## Crystals of three elements, with calculated maximum zone-centre phonon frequency without LO shift, elastic constant C12, elastic constant C44 and elastic constant C33

The table below gives maximum zone-centre phonon frequency without LO shift, elastic constant C12, elastic constant C44 and elastic constant C33 for 11 crystals of three elements, calculated with MACE-MPA-0 using MACE.

<table>
<tr><th>crystal</th><th>max. phonon at Γ, no LO shift (cm⁻¹)</th><th>C12 (GPa)</th><th>C44 (GPa)</th><th>C33 (GPa)</th></tr>
<tr><td>Ta3W3C4 (P3m1)</td><td>632.0</td><td>217</td><td>81.95</td><td>504</td></tr>
<tr><td>Ta2VN3 (P-6)</td><td>479.1</td><td>248</td><td>76.50</td><td>437</td></tr>
<tr><td>HfVO4 (P-42_1m)</td><td>756.6</td><td>179</td><td>89.28</td><td>375</td></tr>
<tr><td>Al2CoRu (I4/mmm)</td><td>359.8</td><td>102</td><td>128.71</td><td>323</td></tr>
<tr><td>GaCuO2 (P4/mmm)</td><td>475.2</td><td>78</td><td>56.39</td><td>292</td></tr>
<tr><td>YGaO3 (R32)</td><td>601.0</td><td>128</td><td>53.51</td><td>212</td></tr>
<tr><td>ZrTa2Ge3 (P-3m1)</td><td>225.1</td><td>76</td><td>112.98</td><td>189</td></tr>
<tr><td>Ba4CaO5 (I4/m)</td><td>307.8</td><td>42</td><td>34.95</td><td>121</td></tr>
<tr><td>ZnBeTe2 (P3m1)</td><td>461.8</td><td>42</td><td>21.65</td><td>116</td></tr>
<tr><td>Cd2PbS3 (P-3m1)</td><td>257.9</td><td>48</td><td>29.09</td><td>99</td></tr>
<tr><td>Ga4SiPb (R3m)</td><td>212.8</td><td>34</td><td>13.74</td><td>47</td></tr>
</table>

The maximum zone-centre phonon frequency without LO shift ranges from 212.8 cm⁻¹ for Ga4SiPb to 756.6 cm⁻¹ for HfVO4. As a rule, the elastic constant C12 is higher where the maximum zone-centre phonon frequency without LO shift is higher. This is a tendency, not a strict law. Compare ZnBeTe2 with ZrTa2Ge3. Although ZnBeTe2 has the higher maximum zone-centre phonon frequency without LO shift (461.8 cm⁻¹, against 225.1 cm⁻¹), its elastic constant C12 of 42 GPa is lower than the 76 GPa of ZrTa2Ge3. A nearly equal maximum zone-centre phonon frequency without LO shift does not mean a similar elastic constant C12. Ta2VN3 has 479.1 cm⁻¹ and 248 GPa, GaCuO2 has 475.2 cm⁻¹ and 78 GPa.